The table below lists volume per atom and density for 13 elemental crystals. All values were calculated with PBE in the unnamed code.

\begin{tabular}{lrrr}
\hline
crystal & structure & volume per atom (Å³) & density (g/cm³) \\
\hline
Rb & P1 & 94.9 & 1.50 \\
Be & P4\_322 & 9.9 & 1.51 \\
N & bcc & 7.2 & 3.21 \\
P & fcc & 14.5 & 3.55 \\
In & P-6m2 & 28.1 & 6.79 \\
In & P4/nmm & 28.1 & 6.79 \\
Cd & Pm-3m & 26.9 & 6.94 \\
Te & fcc & 28.2 & 7.50 \\
Ni & Fddd & 11.0 & 8.86 \\
Pb & Cmmm & 35.6 & 9.65 \\
Bi & P2\_1 & 35.7 & 9.71 \\
Tc & fcc & 14.5 & 11.11 \\
Ir & Pm-3m & 17.0 & 18.80 \\
\hline
\end{tabular}

In this table, the density and the volume per atom show no clear relation. Density is the mean atomic mass divided by the volume per atom. With mass in u and volume in Å³, multiplying by 1.6605 gives g/cm³. Rb shows the largest volume per atom in the table, at 94.9 Å³, while N shows the smallest, at 7.2 Å³.